For 8 crystals of space group Cm, the maximum zone-centre phonon frequency without LO shift, shear modulus, bulk modulus and density given here were computed at the PET-OMat-S+D3(BJ) level using UPET 0.3.1.

| crystal | max. phonon at Γ, no LO shift (cm⁻¹) | shear modulus (GPa) | bulk modulus (GPa) | density (g/cm³) |
|---|---|---|---|---|
| SbPN2Cl4 | 1034.2 | 6.21 | 8.77 | 2.708 |
| WMoO4 | 663.0 | 58.02 | 103.12 | 8.174 |
| Ga2Sb2Te3S3 | 323.6 | 12.97 | 25.23 | 5.256 |
| AlGaIn3Sb5 | 301.7 | 21.27 | 44.88 | 5.373 |
| In4Te3S3 | 295.0 | 12.01 | 28.29 | 5.734 |
| Sn2Se3S | 286.3 | 19.03 | 37.25 | 5.593 |
| Ga2InSe3 | 285.6 | 17.19 | 29.38 | 5.218 |
| BiSb3Te3Se3 | 179.1 | 17.38 | 31.35 | 6.710 |

The densities range from 2.708 g/cm³ for SbPN2Cl4 to 8.174 g/cm³ for WMoO4. There is a general tendency for the bulk modulus to increase along with the density, with some departures from it. One departure concerns In4Te3S3 and AlGaIn3Sb5. The density is 5.734 g/cm³ for In4Te3S3 and 5.373 g/cm³ for AlGaIn3Sb5, while the bulk modulus is 28.29 GPa and 44.88 GPa respectively, so the bulk modulus of In4Te3S3 is lower despite the higher density.